Computed density, formation energy, mean nearest-neighbour distance and band gap of crystals that contain boron

We calculated the density, formation energy, mean nearest-neighbour distance and band gap of 7 crystals that contain boron with RPBE+D3, using VASP 6.6.1, and collected the results in the table below.

| crystal | structure | density (g/cm³) | formation energy (eV/atom) | mean nearest-neighbour distance (Å) | band gap (eV) |
|---|---|---|---|---|---|
| InBSb2 | R3m | 5.768 | 0.407 | 2.45 | 0.0 |
| InB3Sb4 | P-43m | 5.878 | 0.491 | 2.41 | 0.0 |
| InB3As4 | P-43m | 5.330 | 0.239 | 2.22 | 0.0 |
| B2SbAs | P-4m2 | 5.639 | 0.214 | 2.16 | 0.9 |
| InB3P4 | P-43m | 3.787 | 0.007 | 2.10 | 0.0 |
| InB3N4 | P-43m | 5.184 | -0.155 | 1.72 | 3.4 |
| KBH4 | F-43m | 1.143 | -0.391 | 1.51 | 6.5 |

There is a tendency for a larger mean nearest-neighbour distance to come with a higher formation energy, with some exceptions. The trend does not hold for InBSb2 and InB3Sb4. The mean nearest-neighbour distance is 2.45 Å for InBSb2 and 2.41 Å for InB3Sb4, while the formation energy is 0.407 eV/atom for InBSb2, which is lower than the 0.491 eV/atom of InB3Sb4. For the mean nearest-neighbour distance, the range runs from 1.51 Å for KBH4 up to 2.45 Å for InBSb2.